Outward shift of the neighbours, maximum shift of a host atom and defect formation energy computed for selenium vacancies

Calculations with r2SCAN+D3(BJ) in the unnamed plane-wave code yielded the outward shift of the neighbours, maximum shift of a host atom and defect formation energy of 17 selenium vacancies, which are listed below.

```
crystal      crystal structure                                                defect  mean outward shift of neighbours (Å)  max. shift of a host atom (Å)  defect formation energy (eV)
Hf2TeSe2S                 P3m1            Se vacancy (site 1 of 2), cell of 23 atoms                                 0.025                          0.043                         4.373
Hf5Te3Se7                 P3m1            Se vacancy (site 7 of 7), cell of 59 atoms                                 0.003                          0.048                         4.370
Zr2Hf3Se7S3               P3m1            Se vacancy (site 7 of 7), cell of 59 atoms                                 0.063                          0.064                         4.202
Hf3Se5S                   P3m1            Se vacancy (site 4 of 5), cell of 35 atoms                                 0.057                          0.057                         4.177
Hf5Se9S                   P3m1            Se vacancy (site 5 of 9), cell of 44 atoms                                 0.325                          0.348                         4.149
Hf4TiSe10                P-3m1            Se vacancy (site 5 of 5), cell of 44 atoms                                 0.302                          0.329                         4.062
ZrHf2Se6                  C2/m  Se vacancy (next to 1 Hf and 2 Zr), cell of 26 atoms                                 0.337                          0.356                         3.695
Zn4SeS3                   Amm2                          Se vacancy, cell of 47 atoms                                -0.304                          0.690                         3.658
WMoSe2S2                  P3m1            Se vacancy (site 1 of 4), cell of 35 atoms                                -0.028                          0.050                         2.946
Ti2SeS3                   P3m1                          Se vacancy, cell of 23 atoms                                 0.135                          0.141                         2.799
Nb2SeS3                   P3m1            Se vacancy (site 2 of 2), cell of 35 atoms                                 0.188                          0.598                         2.140
Ta2Sn3Se10                C2/m            Se vacancy (site 2 of 5), cell of 29 atoms                                 0.326                          0.456                         2.132
Pt5Te2Se8                P-3m1            Se vacancy (site 4 of 4), cell of 44 atoms                                 0.000                          0.145                         2.053
AuSe                      C2/m            Se vacancy (site 1 of 2), cell of 23 atoms                                -0.256                          0.875                         1.622
TaSe2                 P6_3/mmc                          Se vacancy, cell of 23 atoms                                 0.240                          0.530                         1.090
Cu2TeSe                   Pmm2                          Se vacancy, cell of 31 atoms                                 0.139                          0.683                         1.032
Bi3Se4                    R-3m            Se vacancy (6-fold site), cell of 27 atoms                                -0.435                          2.461                        -0.504
```

The highest defect formation energy in the table is that of the Se vacancy in Hf2TeSe2S, at 4.373 eV, whereas the Se vacancy in Bi3Se4, at -0.504 eV, has the lowest. In general, a larger maximum shift of a host atom is accompanied by a lower defect formation energy.

One departure from the trend involves the Se vacancy in Zn4SeS3 and the Se vacancy in Pt5Te2Se8: the Se vacancy in Zn4SeS3 has the larger maximum shift of a host atom of the two (0.690 Å versus 0.145 Å) but the higher defect formation energy (3.658 eV versus 2.053 eV). For the Se vacancy in Zn4SeS3 and the Se vacancy in Cu2TeSe, the maximum shift of a host atom is almost equal (0.690 Å and 0.683 Å), but the defect formation energy is 3.658 eV and 1.032 eV, respectively. The energies of the neutral defects studied here correspond to the exchange of atoms with the pure elements.